For 10 crystals of space group R-3m, the mean nearest-neighbour distance, density, formation energy and band gap were calculated with PBE in CP2K 2026.2, and the results are collected in the table.

```json
[
  {"crystal": "Sr2IN", "mean nearest-neighbour distance (Å)": 2.88, "density (g/cm³)": 4.7, "formation energy (eV/atom)": -1.146, "band gap (eV)": 1.8},
  {"crystal": "RbKSn2O3", "mean nearest-neighbour distance (Å)": 2.39, "density (g/cm³)": 4.0, "formation energy (eV/atom)": -1.331, "band gap (eV)": 1.3},
  {"crystal": "NaAsSe2", "mean nearest-neighbour distance (Å)": 2.82, "density (g/cm³)": 4.4, "formation energy (eV/atom)": -0.520, "band gap (eV)": 0.7},
  {"crystal": "Y6ScInN8", "mean nearest-neighbour distance (Å)": 2.41, "density (g/cm³)": 5.9, "formation energy (eV/atom)": -1.536, "band gap (eV)": 0.4},
  {"crystal": "Nb2GeC", "mean nearest-neighbour distance (Å)": 2.36, "density (g/cm³)": 7.5, "formation energy (eV/atom)": -0.455, "band gap (eV)": 0.0},
  {"crystal": "LaY", "mean nearest-neighbour distance (Å)": 3.66, "density (g/cm³)": 5.4, "formation energy (eV/atom)": 0.010, "band gap (eV)": 0.0},
  {"crystal": "CoMoSi4", "mean nearest-neighbour distance (Å)": 2.33, "density (g/cm³)": 5.2, "formation energy (eV/atom)": -0.185, "band gap (eV)": 0.0},
  {"crystal": "ZrTiO4", "mean nearest-neighbour distance (Å)": 2.11, "density (g/cm³)": 5.4, "formation energy (eV/atom)": -3.038, "band gap (eV)": 1.5},
  {"crystal": "CoPdRu2Si8", "mean nearest-neighbour distance (Å)": 2.39, "density (g/cm³)": 5.5, "formation energy (eV/atom)": -0.249, "band gap (eV)": 0.0},
  {"crystal": "Ge2B13", "mean nearest-neighbour distance (Å)": 1.80, "density (g/cm³)": 3.4, "formation energy (eV/atom)": 0.341, "band gap (eV)": 0.0}
]
```

Crystals with a higher formation energy tend to have a smaller band gap. Sr2IN and Y6ScInN8 go against this tendency. The formation energy of Sr2IN is higher (-1.146 eV/atom against -1.536 eV/atom), while its band gap is larger: 1.8 eV against 0.4 eV.

As is usual for PBE, the calculated band gaps are likely somewhat smaller than measured ones.